## Calculated formation energy and volume per atom of crystals that contain carbon

In this example, 9 crystals that contain carbon are compared. Their formation energy and volume per atom were calculated with PBEsol, using VASP. It should be kept in mind that the mean atomic mass follows from the formula and is not a result of the calculations.

| crystal | structure | formation energy (eV/atom) | mean atomic mass (u) | volume per atom (Å³) |
|---|---|---|---|---|
| Ge2Sn3C3 | R3m | 0.763 | 67.18 | 17.51 |
| SiSn2C | P-4m2 | 0.661 | 69.38 | 21.09 |
| LiGaC | half-Heusler | 0.106 | 29.56 | 10.00 |
| Nb4C4N | Cm | -0.316 | 48.19 | 11.72 |
| Cr8B3C | P422 | -0.330 | 38.37 | 9.00 |
| Ta2SiC | R-3m | -0.435 | 100.50 | 13.81 |
| Nb2InC | P6_3/mmc | -0.522 | 78.16 | 15.47 |
| Hf2TiNb2C2N3 | Imm2 | -1.351 | 65.67 | 10.89 |
| HfTi4CN4 | R3m | -1.749 | 43.80 | 9.87 |

When the crystals are compared in pairs, the one with the higher mean atomic mass usually also has the larger volume per atom. The trend does not hold everywhere. Compared with Ge2Sn3C3, Ta2SiC has a higher mean atomic mass (100.50 u against 67.18 u), but its volume per atom is smaller (13.81 Å³ against 17.51 Å³). If only the 3 crystals that contain nitrogen are considered, a mean volume per atom of 10.83 Å³ is obtained, compared with 14.48 Å³ for the remaining crystals.